**Table of elastic constant C13 and longitudinal speed of sound for crystals of space group P4mm**

This table holds calculated elastic constant C13 and longitudinal speed of sound for 14 crystals of space group P4mm. The method is SevenNet-0, and the program is SevenNet.

<table>
<tr><th>crystal</th><th>C13 (GPa)</th><th>longitudinal speed of sound (km/s)</th></tr>
<tr><td>Ca2LaSiP</td><td>33</td><td>4.020</td></tr>
<tr><td>ScTaMnCo</td><td>157</td><td>4.748</td></tr>
<tr><td>FeCo2Ni</td><td>161</td><td>5.449</td></tr>
<tr><td>Ti2V2Mn2FeCo</td><td>173</td><td>5.954</td></tr>
<tr><td>Sr2TiPbO6</td><td>60</td><td>4.813</td></tr>
<tr><td>Co2Cu4PdPt</td><td>131</td><td>4.361</td></tr>
<tr><td>MnFeNi9Pt</td><td>178</td><td>5.251</td></tr>
<tr><td>Al2CoPtRu2</td><td>186</td><td>4.936</td></tr>
<tr><td>Fe2Co3Cu2Pt7</td><td>154</td><td>4.172</td></tr>
<tr><td>HfTiTaCo9</td><td>162</td><td>4.824</td></tr>
<tr><td>NiCu2Ag</td><td>132</td><td>4.378</td></tr>
<tr><td>Li2Pt4BiAsO8</td><td>56</td><td>3.335</td></tr>
<tr><td>Co2CuPd</td><td>133</td><td>4.719</td></tr>
<tr><td>TiAlCoIr</td><td>193</td><td>5.280</td></tr>
</table>

The elastic constant C13 ranges from 33 GPa for Ca2LaSiP up to 193 GPa for TiAlCoIr. Crystals with a higher longitudinal speed of sound mostly have a higher elastic constant C13 too. Sr2TiPbO6 and Fe2Co3Cu2Pt7 go against this. Sr2TiPbO6 has the higher longitudinal speed of sound, 4.813 km/s to 4.172 km/s, while its elastic constant C13 of 60 GPa is lower than the 154 GPa of Fe2Co3Cu2Pt7.

Not all of these crystals are necessarily makeable, and the calculations do not show which are. Some exist only on paper.